Calculated volume per atom and density of crystals that contain copper

Below are volume per atom and density of 12 crystals that contain copper, calculated with PET-OMat-S using UPET. The mean atomic mass follows directly from each formula and is not a result of the calculations.

| crystal | structure | volume per atom (Å³) | density (g/cm³) | mean atomic mass (u) |
|---|---|---|---|---|
| Ca2CuO3 | Immm | 12.79 | 4.15 | 31.9 |
| Co9Cu5 | P3m1 | 11.18 | 9.00 | 60.6 |
| CuInS2 | P3m1 | 21.81 | 4.62 | 60.6 |
| FeCu2 | fluorite | 14.35 | 7.06 | 61.0 |
| Ni2Cu3 | R-3m | 11.27 | 9.07 | 61.6 |
| FeCu4 | R-3m | 11.77 | 8.75 | 62.0 |
| NiCu3 | I4/mmm | 11.48 | 9.02 | 62.3 |
| LaCu2Si2 | I4/mmm | 17.13 | 6.24 | 64.4 |
| Cu2IN | C2 | 20.03 | 5.55 | 67.0 |
| ZrCu2Pd | P4/mmm | 15.45 | 8.73 | 81.2 |
| CuGe4Te2Se3 | I4mm | 23.80 | 5.90 | 84.6 |
| CuIr | Cmmm | 13.70 | 15.50 | 127.9 |

The largest volume per atom in the table belongs to CuGe4Te2Se3, at 23.80 Å³, and the smallest to Co9Cu5, at 11.18 Å³. On the whole, density runs against volume per atom: where the volume per atom is larger, the density tends to be lower.

LaCu2Si2 and Ca2CuO3 go against this: LaCu2Si2 has the larger volume per atom of the two (17.13 Å³ against 12.79 Å³), yet its density is higher, 6.24 g/cm³ against 4.15 g/cm³. Although the atoms of LaCu2Si2 take up more room than those of Ca2CuO3, their average mass is 64.4 u against 31.9 u. Since density is mean atomic mass divided by volume per atom, this difference in mass is what makes LaCu2Si2 the denser crystal.